### Band gaps of crystals of space group Fmm2

The table below lists the band gaps of 7 crystals of space group Fmm2, calculated with mBJ in VASP. All crystal structures had first been relaxed with PBEsol, and the calculations were then carried out on those structures. We should add that the mean atomic mass does not come from the calculations, since it is fixed by the chemical formula alone. Calculations of this type leave open whether all the crystals listed can be made, and some of them have so far existed only on paper.

```
crystal      mean atomic mass (u)  band gap (eV)
Si3Ge                        39.2          0.817
Al2B2Sb3P                    59.0          0.343
Na4Mg2SeS3                   31.6          4.611
GaIn3Sb2As2                 100.9          0.318
CoCu2SnS4                    54.1          0.446
Al2B2SbP3                    36.3          0.558
In4Te2SeS                   103.2          0.000
```

We can see a general tendency here: where the band gap is larger, the mean atomic mass is mostly lower. Looking closely, Si3Ge and Al2B2SbP3 do not fit the pattern. The band gap is 0.817 eV for Si3Ge and 0.558 eV for Al2B2SbP3, while the mean atomic mass is 39.2 u for Si3Ge and 36.3 u for Al2B2SbP3, so the mean atomic mass of Si3Ge is higher. The band gap is largest for Na4Mg2SeS3, where it reaches 4.611 eV, and smallest for In4Te2SeS, where it comes to 0.000 eV.